### Maximum atomic spin moment, distance to the site's neighbours and change in volume per atom for point defects in crystals that contain selenium

For 7 point defects in crystals that contain selenium I ran PBE calculations in the unnamed code. The table shows the resulting maximum atomic spin moment, distance to the site's neighbours and change in volume per atom.

| crystal | crystal structure | defect | max. spin moment of an atom (μB) | mean distance to neighbours (Å) | change in volume (%) |
|---|---|---|---|---|---|
| Zr2Sn2SeS7 | Cm | As-doped, cell of 24 atoms | 0.332 | 2.794 | 2.70 |
| EuY2Se4 | I-42d | Sr-doped, cell of 28 atoms | 6.651 | 3.155 | 1.61 |
| Cd4SeS3 | Pmm2 | Mn-doped, cell of 32 atoms | 4.097 | 2.434 | -1.19 |
| Ge2Se3S | C2 | 8.33% As | 0.328 | 2.470 | -1.34 |
| SnSe2 | I-42d | As-doped, cell of 30 atoms | 0.401 | 2.664 | -1.74 |
| ZnAlInSe4 | I-4 | N-doped, cell of 35 atoms | 0.416 | 2.002 | -2.46 |
| MnNiTeSe | P3m1 | 16.7% P | 3.475 | 2.318 | -3.59 |

The distance to the site's neighbours and the change in volume per atom follow each other fairly well: a larger distance to the site's neighbours mostly means a larger change in volume per atom, with some exceptions. One case that doesn't fit is As-doped SnSe2 compared with Mn-doped Cd4SeS3. The distance to the site's neighbours of As-doped SnSe2 is 2.664 Å and that of Mn-doped Cd4SeS3 is 2.434 Å, but the change in volume per atom of As-doped SnSe2 (-1.74 %) is smaller than the -1.19 % of Mn-doped Cd4SeS3.